We calculated the ionisation energy, band gap and electron affinity of 7 films with (001) faces with optB86b-vdW, using VASP 6.6.1, and the results are given below. All structures had first been relaxed with r2SCAN.

```
crystal      crystal structure    film  ionisation energy (eV)  band gap (eV)  electron affinity (eV)
Ta2O5(001)                C2/c   8.0 Å                   8.479            3.0                   5.473
BiVO4(001)              I4_1/a  11.6 Å                   7.372            2.2                   5.174
SrWO4(001)              I4_1/a  11.8 Å                   7.336            4.3                   3.066
TaInO4(001)               P2/c  10.3 Å                   6.900            2.8                   4.149
TiO2(001)                 Pnma  18.0 Å                   6.755            2.6                   4.180
PbF2(001)             P4_12_12  10.0 Å                   6.530            4.0                   2.523
BaO2(001)               I4/mmm  16.9 Å                   4.578            2.4                   2.185
```

Ta2O5(001) had the highest ionisation energy, 8.479 eV, and BaO2(001) the lowest, 4.578 eV. As a tendency, crystals with a larger electron affinity also showed a higher ionisation energy. A counterexample was TiO2(001) compared with SrWO4(001). Its electron affinity of 4.180 eV exceeded the 3.066 eV of SrWO4(001), but its ionisation energy of 6.755 eV was lower than the 7.336 eV of SrWO4(001).